**Data on substitution energy, distance to the site's neighbours, density of states near the Fermi level and change in volume per atom for tungsten-doped crystals**

Using the unnamed code at the PBEsol level, we calculated the substitution energy, distance to the site's neighbours, density of states near the Fermi level and change in volume per atom of 12 tungsten-doped crystals. The table summarizes the results.

```
crystal   crystal structure                     defect  substitution energy (eV)  mean distance to neighbours (Å)  DOS within 0.4 eV of the Fermi level (states/eV per atom)  change in volume (%)
TiC               rock salt  W-doped, cell of 32 atoms                       0.9                            2.140                                                      0.199                  0.04
HfTiN2                P-6m2  W-doped, cell of 36 atoms                       2.9                            2.132                                                      0.300                  0.10
MoSnO4               I4_1md  W-doped, cell of 24 atoms                      -0.1                            1.969                                                      0.316                  0.71
Ti3MoCN3               Amm2  W-doped, cell of 32 atoms                       0.3                            2.134                                                      0.358                  0.09
TiS                 WC type  W-doped, cell of 36 atoms                       2.7                            2.454                                                      0.363                 -0.27
Ti2MoSi2             P4/mbm  W-doped, cell of 30 atoms                       0.2                            2.555                                                      0.496                 -0.06
VIr3             Cu3Au type  W-doped, cell of 32 atoms                       0.7                            2.701                                                      0.671                  0.66
AlRu              CsCl type  W-doped, cell of 32 atoms                       0.3                            2.586                                                      0.700                  0.73
Cr23C6                Fm-3m  W-doped, cell of 29 atoms                       1.0                            2.565                                                      0.842                  1.53
Sc2C              CdI2 type  W-doped, cell of 27 atoms                       0.8                            2.028                                                      0.857                 -2.98
RuMo                WC type  W-doped, cell of 36 atoms                       0.0                            2.727                                                      0.935                  0.08
V3Pt                  Pm-3n  W-doped, cell of 32 atoms                       0.6                            2.787                                                      1.228                  0.70
```

The largest distance to the site's neighbours belongs to W-doped V3Pt (2.787 Å), the smallest to W-doped MoSnO4 (1.969 Å). In most cases, the distance to the site's neighbours is larger where the density of states near the Fermi level is higher. Compared with W-doped TiS, W-doped Sc2C has a higher density of states near the Fermi level, 0.857 states/eV per atom against 0.363 states/eV per atom, and nevertheless a smaller distance to the site's neighbours, 2.028 Å against 2.454 Å. Another counterexample involves W-doped MoSnO4 and W-doped TiC. Although W-doped MoSnO4 has the higher density of states near the Fermi level of the two (0.316 states/eV per atom against 0.199 states/eV per atom), its distance to the site's neighbours of 1.969 Å is smaller than the value of 2.140 Å for W-doped TiC. The 4 crystals that contain carbon have a mean distance to the site's neighbours of 2.217 Å, the others one of 2.489 Å.

Each defect is neutral. The reference for exchanged atoms is the corresponding pure element.